Below are 7 crystals of space group P4/nmm with their band gap, elastic constant C11 and elastic constant C13. All values were calculated with LDA using CP2K 2026.2.

```json
[
  {"crystal": "ZnSe", "band gap (eV)": 1.56, "C11 (GPa)": 96, "C13 (GPa)": 17},
  {"crystal": "BiIO", "band gap (eV)": 1.40, "C11 (GPa)": 111, "C13 (GPa)": 19},
  {"crystal": "BiBrO", "band gap (eV)": 1.95, "C11 (GPa)": 131, "C13 (GPa)": 33},
  {"crystal": "ZrSnTe", "band gap (eV)": 0.00, "C11 (GPa)": 164, "C13 (GPa)": 52},
  {"crystal": "ZrSiTe", "band gap (eV)": 0.00, "C11 (GPa)": 207, "C13 (GPa)": 52},
  {"crystal": "ZrGeTe", "band gap (eV)": 0.00, "C11 (GPa)": 176, "C13 (GPa)": 83},
  {"crystal": "ZrSiS", "band gap (eV)": 0.00, "C11 (GPa)": 288, "C13 (GPa)": 86}
]
```

Of all entries, ZrSiS has the highest elastic constant C13, at 86 GPa, and ZnSe the lowest, at 17 GPa. As a rule, a higher elastic constant C11 goes with a higher elastic constant C13, though not in every case.

ZrSiTe goes against this: its elastic constant C11 is higher than that of ZrGeTe (207 GPa against 176 GPa), yet its elastic constant C13 is lower (52 GPa against 83 GPa). Replacing one element by the next one down its group does not change the elastic constant C13 in one direction: ZrSiTe 52 GPa, ZrGeTe 83 GPa, ZrSnTe 52 GPa.